### Calculated surface energy and mean nearest-neighbour distance of films that contain cobalt

This table summarises the surface energy and mean nearest-neighbour distance of 8 films that contain cobalt. Each value comes from a PET-OMat-S calculation run in UPET 0.3.1.

| crystal | crystal structure | film | surface energy (J/m²) | mean nearest-neighbour distance (Å) |
|---|---|---|---|---|
| Fe2CoNi(100) | I-4m2 | 7.0 Å | 2.4 | 2.45 |
| CoSi(001) | P2_13 | 6.6 Å | 1.9 | 2.30 |
| CoRh(11-20) | WC type | 5.3 Å | 2.4 | 2.49 |
| NbCoSn(110) | half-Heusler | 4.2 Å | 1.8 | 2.42 |
| Ta2Co(101) | I4/mcm | 7.7 Å | 2.6 | 2.51 |
| ZrCoBi(110) | half-Heusler | 11.0 Å | 1.4 | 2.59 |
| Fe2CoNiB2(110) | Fmm2 | 7.1 Å | 2.4 | 2.01 |
| CoAs2(010) | P2_1/c | 5.8 Å | 1.1 | 2.30 |

At 2.59 Å, the mean nearest-neighbour distance of ZrCoBi(110) is the largest in the set. At the other end, Fe2CoNiB2(110) has a mean nearest-neighbour distance of 2.01 Å. No clear trend links the surface energy to the mean nearest-neighbour distance across this set.